Crystals that contain manganese: calculated net spin moments per atom

Using VASP with PBE, the net spin moments per atom were calculated for 14 crystals that contain manganese, and the table below presents them side by side. While the other values are calculated, the mean atomic mass simply follows from the chemical formula of each crystal.

| crystal | structure | net moment per atom (μB) | mean atomic mass (u) |
|---|---|---|---|
| Zr3Hf4Mn | Pmm2 | 0.44 | 130.32 |
| MnCd2Sn2 | Imma | 0.00 | 103.44 |
| La2Mn3Ag9 | C222 | 0.32 | 100.96 |
| MnGaFePt | F-43m | 1.05 | 93.90 |
| V8MnAlAu2 | Pmmm | 0.36 | 73.62 |
| La3YMn4Si4 | P4mm | 0.64 | 69.81 |
| LuMnCoSi2 | I-4m2 | 0.38 | 69.00 |
| RbKMnAs2 | Cmcm | 0.00 | 65.87 |
| Nb5Mn4P4 | I4/m | 0.00 | 62.17 |
| MnFe6Co | I4/mmm | 2.12 | 56.12 |
| Mn4Co4Si3Sn | Pm | 1.20 | 54.87 |
| MnCdO2 | C2/m | 0.00 | 49.84 |
| V3Mn3Si2Ge | Ima2 | 0.03 | 49.60 |
| V3Mn3B | Fd-3m | 0.28 | 46.92 |

The 3 crystals that contain cobalt have a mean net spin moment per atom of 1.23 μB, compared with 0.28 μB for the remaining ones. In this table, the mean atomic mass and the net spin moment per atom show no clear relation to each other.